# Calculated maximum atomic spin moment and density of states near the Fermi level of point defects in crystals that contain nickel

The table lists the calculated maximum atomic spin moment and density of states near the Fermi level of 9 point defects in crystals that contain nickel. All values were obtained with vdW-DF-cx in SIESTA. Structural relaxation was carried out with PBEsol before the calculations reported here.

| crystal | crystal structure | defect | max. spin moment of an atom (μB) | DOS within 0.4 eV of the Fermi level (states/eV per atom) |
|---|---|---|---|---|
| HfTi2NiSi4 | Pm | 12.5% Mn | 2.04 | 0.56 |
| HfCoNiSi2 | C2/m | Co-on-Hf antisite, cell of 30 atoms | 0.35 | 0.66 |
| MnNiP | P-62m | 11.1% Se | 2.33 | 0.68 |
| MnFe2Ni6Pt3 | Pmm2 | 16.7% Li | 3.46 | 0.81 |
| Fe3CoNi8 | Pmmm | 12.5% Al | 2.83 | 0.93 |
| TaNi5 | F-43m | Fe-doped, cell of 24 atoms | 2.54 | 0.94 |
| Fe4Ni7Pt5 | Cmm2 | 10% Ir | 3.07 | 0.95 |
| Fe7Co4Ni3 | P4/mmm | 14.3% Zn | 2.73 | 0.96 |
| Fe2Ni3Pt3 | P4mm | 16.7% Au | 3.12 | 0.98 |

With 0.98 states/eV per atom, Fe2Ni3Pt3 with 16.7% Au has the highest density of states near the Fermi level of all crystals in the table, whereas the density of states near the Fermi level of HfTi2NiSi4 with 12.5% Mn is lowest, at 0.56 states/eV per atom. The densities of states near the Fermi level and maximum atomic spin moments in the table are broadly correlated: crystals with a higher density of states near the Fermi level mostly show a larger maximum atomic spin moment. One deviation from the trend is found when Fe7Co4Ni3 with 14.3% Zn is compared with MnFe2Ni6Pt3 with 16.7% Li: with a higher density of states near the Fermi level (0.96 states/eV per atom against 0.81 states/eV per atom), Fe7Co4Ni3 with 14.3% Zn nevertheless has a maximum atomic spin moment that is smaller (2.73 μB against 3.46 μB). The 5 crystals that contain iron have a mean density of states near the Fermi level of 0.93 states/eV per atom, whereas the mean for the remaining crystals is 0.71 states/eV per atom.